### A table of crystals that contain germanium: longitudinal speed of sound, maximum zone-centre phonon frequency without LO shift, volume per atom and elastic constant C11

Using GFN1-xTB in tblite, we calculated the longitudinal speed of sound, maximum zone-centre phonon frequency without LO shift, volume per atom and elastic constant C11 of 11 crystals that contain germanium, and the results are collected in the table below.

| crystal | structure | longitudinal speed of sound (km/s) | max. phonon at Γ, no LO shift (cm⁻¹) | volume per atom (Å³) | C11 (GPa) |
|---|---|---|---|---|---|
| GeSn | wurtzite | 4.2 | 236.55 | 28.27 | 99.3 |
| SiGeSn2 | P-4m2 | 4.2 | 339.09 | 27.92 | 82.8 |
| Si2GeSn3 | P3m1 | 4.5 | 392.94 | 27.70 | 102.0 |
| Ge7Sn5 | R3 | 4.2 | 259.01 | 27.02 | 93.9 |
| Si4GeSn | P3m1 | 5.7 | 426.92 | 23.86 | 114.6 |
| ZrSi3Ge3C | P3m1 | 5.6 | 847.20 | 20.90 | 144.6 |
| Si4Ge2PbC3 | I-4m2 | 6.4 | 560.51 | 16.28 | 229.3 |
| Ge5C3 | P-43m | 6.2 | 512.67 | 15.31 | 193.8 |
| Ti4GeC3 | P-43m | 5.7 | 583.30 | 15.02 | 131.1 |
| Si7GeSnC7 | P3m1 | 8.7 | 855.14 | 12.61 | 316.1 |
| ZrSi4GeN8 | I-4 | 7.8 | 848.10 | 11.22 | 231.4 |

For volume per atom, GeSn sits at the upper end of the table with 28.27 Å³ and ZrSi4GeN8 at the lower end with 11.22 Å³. As a loose trend, the longitudinal speed of sound is lower in those crystals whose volume per atom is larger. The comparison of Si4Ge2PbC3 with Ti4GeC3 goes against the trend. With 16.28 Å³ to 15.02 Å³, Si4Ge2PbC3 has the larger volume per atom, but with 6.4 km/s to 5.7 km/s, its longitudinal speed of sound is the higher of the two. Those 6 crystals that contain tin come out at 24.56 Å³ for the mean volume per atom, and the remaining crystals at 15.75 Å³.